## Point defects in crystals that contain tellurium: substitution energy and change in volume per atom

Here are substitution energy and change in volume per atom for 15 point defects in crystals that contain tellurium. The calculations used LDA and were carried out in VASP.

```
crystal     crystal structure                      defect  substitution energy (eV)  change in volume (%)
PdTeSe                   P3m1  Cl-doped, cell of 27 atoms                    −0.283                 0.446
Ge3TeSeS                 P3m1  In-doped, cell of 24 atoms                    −0.164                 0.602
LiInTeO                  Pmm2  Sn-doped, cell of 32 atoms                     0.130                 0.435
Sn2TeSe                  R-3m  In-doped, cell of 28 atoms                     0.190                −0.475
MgSnTeS                   R3m  Se-doped, cell of 52 atoms                     0.289                 0.520
CdTe              zinc blende  Hg-doped, cell of 32 atoms                     0.461                 0.094
ZnCdTe2                 P-4m2  Hg-doped, cell of 32 atoms                     0.485                 1.300
Ge2SnTe2Se               P3m1  Sb-doped, cell of 24 atoms                     0.591                 1.239
Sn3PbTe4                 Cmmm  Bi-doped, cell of 32 atoms                     0.689                 0.458
Hg3Te2Se                 P3m1  As-doped, cell of 24 atoms                     0.853                −0.758
TaMoTeSe3                P3m1   P-doped, cell of 24 atoms                     1.038                −0.492
Mg5CdTe6                   C2  Al-doped, cell of 36 atoms                     1.311                −0.327
Zn5CdTe3S3               P3m1  Bi-doped, cell of 36 atoms                     1.553                −0.073
Mg5Te3Se2                R-3m  In-doped, cell of 30 atoms                     1.663                 1.363
Ag2SiTeO6                  R3  Ge-doped, cell of 40 atoms                     2.978                 1.075
```

The substitution energy ranges from −0.283 eV for Cl-doped PdTeSe to 2.978 eV for Ge-doped Ag2SiTeO6. In this table, substitution energy and change in volume per atom show no clear relation.